# Band gap, surface energy and ionisation energy of films that contain sodium

This table lists band gap, surface energy and ionisation energy for 14 films that contain sodium, all calculated with PBEsol in SIESTA 5.4.2.

<table>
<tr><th>crystal</th><th>crystal structure</th><th>film</th><th>band gap (eV)</th><th>surface energy (J/m²)</th><th>ionisation energy (eV)</th></tr>
<tr><td>NaClO4(001)</td><td>Cmcm</td><td>14.2 Å</td><td>5.59</td><td>0.15</td><td>7.42</td></tr>
<tr><td>NaF(001)</td><td>rock salt</td><td>6.9 Å</td><td>6.04</td><td>0.34</td><td>6.68</td></tr>
<tr><td>NaCl(001)</td><td>rock salt</td><td>14.0 Å</td><td>5.20</td><td>0.20</td><td>6.54</td></tr>
<tr><td>Na2TaNbO6(11-20)</td><td>R-3</td><td>11.0 Å</td><td>2.68</td><td>1.11</td><td>6.30</td></tr>
<tr><td>NaTaO3(001)</td><td>Pnma</td><td>10.9 Å</td><td>2.85</td><td>1.19</td><td>6.20</td></tr>
<tr><td>Na2SO4(010)</td><td>Fddd</td><td>4.9 Å</td><td>4.75</td><td>0.37</td><td>6.19</td></tr>
<tr><td>K4NaCl5(001)</td><td>I4/m</td><td>9.2 Å</td><td>5.34</td><td>0.17</td><td>5.97</td></tr>
<tr><td>Na2PtH6(111)</td><td>Fm-3m</td><td>12.5 Å</td><td>3.62</td><td>0.22</td><td>5.68</td></tr>
<tr><td>K2Na3Cl5(100)</td><td>I4/mmm</td><td>6.3 Å</td><td>4.29</td><td>0.34</td><td>5.48</td></tr>
<tr><td>Na2Se3(110)</td><td>Cmc2_1</td><td>17.3 Å</td><td>0.71</td><td>0.24</td><td>4.67</td></tr>
<tr><td>Na2HCl(11-20)</td><td>R-3m</td><td>7.4 Å</td><td>3.64</td><td>0.37</td><td>4.56</td></tr>
<tr><td>NaScTeS(11-20)</td><td>R3m</td><td>6.0 Å</td><td>0.91</td><td>0.72</td><td>4.45</td></tr>
<tr><td>NaHO(010)</td><td>P2_1/m</td><td>8.4 Å</td><td>2.97</td><td>0.49</td><td>3.96</td></tr>
<tr><td>NaCuSe(100)</td><td>P4/nmm</td><td>4.0 Å</td><td>0.30</td><td>0.57</td><td>2.63</td></tr>
</table>

In most cases, a crystal with a larger band gap also has a higher ionisation energy. One exception is K2Na3Cl5(100) against Na2TaNbO6(11-20): K2Na3Cl5(100) has the larger band gap (4.29 eV versus 2.68 eV), but its ionisation energy is lower, 5.48 eV versus 6.30 eV. There's a further exception with NaTaO3(001) and Na2HCl(11-20). The band gap of Na2HCl(11-20) (3.64 eV) is larger than that of NaTaO3(001) (2.85 eV), and yet the ionisation energy of Na2HCl(11-20), 4.56 eV, is lower than that of NaTaO3(001), 6.20 eV. NaF(001) has the largest band gap here, 6.04 eV. At the other end is NaCuSe(100), with 0.30 eV.